Volume per atom and density computed for a set of crystals of three elements

Below are the calculated volume per atom and density of 13 crystals of three elements. The calculations used PBE as implemented in VASP 6.6.1. The mean atomic mass is not a result of the calculations, but follows directly from the chemical formula.

```
crystal   structure  volume per atom (Å³)  density (g/cm³)  mean atomic mass (u)
WSiB4        P6/mmm                  9.07                8                    43
CdHg2Te3         C2                 34.01                7                   149
Bi2Te2O       P-4m2                 29.79                8                   138
Lu2SiF2      I4/mmm                 17.27                8                    83
ZnBe2Se3         Cc                 19.38                5                    53
KMoC         P4/nmm                 29.16                3                    49
Mn2RuN3       P-6m2                 13.82                5                    42
ScGa3P2      P4/mmm                 23.21                4                    53
EuZnGe     P6_3/mmc                 22.89                7                    97
Li3GeN          R3m                 12.51                3                    21
ScHf2O2        P4mm                 17.18                8                    87
InBiO4          P-1                 13.66                8                    65
Be2WN3        P-3m1                  8.55                8                    41
```

In volume per atom, the table spans from Be2WN3, at 8.55 Å³, up to CdHg2Te3, at 34.01 Å³. On the whole, mean atomic mass and volume per atom rise together in this table: where the mean atomic mass is higher, the volume per atom is mostly larger too. A departure from this pattern is seen for ScHf2O2 and KMoC. Their mean atomic masses are 87 u and 49 u, so ScHf2O2 has the higher mean atomic mass, but the volumes per atom are 17.18 Å³ and 29.16 Å³, so the volume per atom of ScHf2O2 is smaller. The comparison of Lu2SiF2 with ScGa3P2 also runs against the tendency. The mean atomic mass of Lu2SiF2 is higher (83 u versus 53 u), but its volume per atom is smaller (17.27 Å³ versus 23.21 Å³). Of the crystals in the table, 3 contain nitrogen. Their mean volume per atom is 11.63 Å³, against 21.56 Å³ for the others.